Calculated ionisation energy and band gap for 7 films with (11-20) faces (PBE+D3(BJ), Quantum ESPRESSO 7.5). All crystal structures had first been relaxed with PBEsol.

<table>
<tr><th>crystal</th><th>crystal structure</th><th>film</th><th>ionisation energy (eV)</th><th>band gap (eV)</th></tr>
<tr><td>MgTe(11-20)</td><td>wurtzite</td><td>20.5 Å</td><td>5.844</td><td>2.61</td></tr>
<tr><td>Li2Ga2TeS3(11-20)</td><td>–</td><td>8 Å, Te at the surface</td><td>5.770</td><td>1.73</td></tr>
<tr><td>Cd2HgSeS2(11-20)</td><td>P3m1</td><td>6.3 Å</td><td>5.598</td><td>1.35</td></tr>
<tr><td>Ca2SbBr(11-20)</td><td>P-6m2</td><td>10.6 Å</td><td>4.437</td><td>1.24</td></tr>
<tr><td>Al2AsP(11-20)</td><td>R3m</td><td>7.9 Å</td><td>5.560</td><td>1.23</td></tr>
<tr><td>Ga2PN(11-20)</td><td>P3m1</td><td>7.0 Å</td><td>5.306</td><td>1.13</td></tr>
<tr><td>GaInSbN(11-20)</td><td>P3m1</td><td>7.7 Å</td><td>4.508</td><td>0.20</td></tr>
</table>

Range of band gap: from 0.20 eV for GaInSbN(11-20) up to 2.61 eV for MgTe(11-20). On the whole, crystals with a larger band gap also have a higher ionisation energy, though not without exception.

The trend fails for Ca2SbBr(11-20) and Ga2PN(11-20). Although the band gap of Ca2SbBr(11-20) is larger (1.24 eV, against 1.13 eV), its ionisation energy is lower, at 4.437 eV against 5.306 eV. The band gap hardly differs between Ca2SbBr(11-20) (1.24 eV) and Al2AsP(11-20) (1.23 eV), yet the ionisation energy does: 4.437 eV against 5.560 eV.